Calculated values: maximum atomic spin moment and gap between filled and empty levels of chromium vacancies

The table lists the calculated maximum atomic spin moment and gap between filled and empty levels of 6 chromium vacancies, obtained with r2SCAN in GPAW.

```
crystal   crystal structure                        defect  max. spin moment of an atom (μB)  gap between filled and empty levels (eV)
ZnCr2Se4             spinel  Cr vacancy, cell of 27 atoms                             2.887                                      0.00
NaCrO2                 R-3m  Cr vacancy, cell of 27 atoms                             2.435                                      0.45
Cr2CdSe4             spinel  Cr vacancy, cell of 27 atoms                             2.921                                      0.00
MgCr2O4            I4_1/amd  Cr vacancy, cell of 27 atoms                             2.712                                      0.26
NaCrS2                 R-3m  Cr vacancy, cell of 27 atoms                             2.714                                      0.00
ZnCr2O4            I4_1/amd  Cr vacancy, cell of 27 atoms                             2.712                                      0.28
```

Crystals that contain oxygen (3 in the table) average 0.33 eV in gap between filled and empty levels, the others 0.00 eV. As a tendency, a smaller maximum atomic spin moment is found together with a larger gap between filled and empty levels.